### Point defects in crystals that contain cobalt and their calculated maximum shift of a host atom, density of states near the Fermi level and outward shift of the neighbours

Collected here are the maximum shift of a host atom, density of states near the Fermi level and outward shift of the neighbours of 6 point defects in crystals that contain cobalt. None of the values is taken from experiment, since each was obtained in an LDA calculation with VASP.

```
crystal	crystal structure	defect	max. shift of a host atom (Å)	DOS within 0.4 eV of the Fermi level (states/eV per atom)	mean outward shift of neighbours (Å)
CoNi3Si8	Pmmm	Ni vacancy (site 2 of 2), cell of 23 atoms	0.14	0.3	-0.117
Al3CoAu	P3m1	Al vacancy (11-fold site), cell of 29 atoms	0.40	0.4	-0.089
Co2NiSi6	P-3m1	Ni vacancy, cell of 35 atoms	0.09	0.3	-0.069
TiNbCo4	F-43m	Ti-on-Nb antisite, cell of 24 atoms	0.03	1.4	-0.013
AlCo2Pb2	P-3m1	Co vacancy, cell of 29 atoms	0.14	0.8	0.013
TiTaCo6	P4/mmm	Ta-on-Ti antisite, cell of 32 atoms	0.02	1.1	0.022
```

The density of states near the Fermi level and the outward shift of the neighbours broadly rise together: crystals whose density of states near the Fermi level is higher usually also have a larger outward shift of the neighbours. Not all crystals follow the trend, as the Al vacancy in Al3CoAu and the Ni vacancy in Co2NiSi6 show. The density of states near the Fermi level is higher for the Al vacancy in Al3CoAu (0.4 states/eV per atom versus 0.3 states/eV per atom), but the outward shift of the neighbours of the Al vacancy in Al3CoAu, -0.089 Å, is smaller than that of the Ni vacancy in Co2NiSi6, -0.069 Å.